# Calculated surface energy and mean nearest-neighbour distance for films with (11-20) faces that contain arsenic

This covers 9 films with (11-20) faces that contain arsenic. The surface energy and mean nearest-neighbour distance in the table were all obtained from CHGNet 0.3.0 calculations in the chgnet package.

\begin{tabular}{lrrrr}
\hline
crystal & crystal structure & film & surface energy (J/m²) & mean nearest-neighbour distance (Å) \\
\hline
Al5As3P2(11-20) & R3m & 6.0 Å & 0.494 & 2.381 \\
AlGa2As3(11-20) & P3m1 & 6.0 Å & 0.337 & 2.447 \\
Al3SbAs2(11-20) & P3m1 & 8.3 Å & 0.362 & 2.477 \\
Ga3Sb2As(11-20) & P3m1 & 4.2 Å & 0.262 & 2.514 \\
GaInSbAs(11-20) & R3m & 4.3 Å & 0.206 & 2.540 \\
SrZn2As2(11-20) & P-3m1 & 6.4 Å & 0.309 & 2.619 \\
In2SbAs(11-20) & R3m & 6.7 Å & 0.141 & 2.675 \\
NaSn2As2(11-20) & R-3m & 4.1 Å & 0.251 & 2.701 \\
CaCd2As2(11-20) & P-3m1 & 4.5 Å & 0.282 & 2.734 \\
\hline
\end{tabular}

The highest surface energy here belongs to Al5As3P2(11-20), at 0.494 J/m². The lowest surface energy belongs to In2SbAs(11-20), at 0.141 J/m². Crystals with a higher surface energy mostly have a smaller mean nearest-neighbour distance, though not in every case. CaCd2As2(11-20) doesn't fit that tendency. Its surface energy is higher than that of GaInSbAs(11-20) (0.282 J/m² against 0.206 J/m²), yet its mean nearest-neighbour distance is larger (2.734 Å against 2.540 Å). Likewise for SrZn2As2(11-20) and Ga3Sb2As(11-20), the surface energy is higher for SrZn2As2(11-20) (0.309 J/m², compared with 0.262 J/m² for Ga3Sb2As(11-20)), and still the mean nearest-neighbour distance of SrZn2As2(11-20) is larger (2.619 Å, compared with 2.514 Å). Averaged over the 3 crystals that contain aluminium, the surface energy is 0.398 J/m², compared with 0.242 J/m² for the others.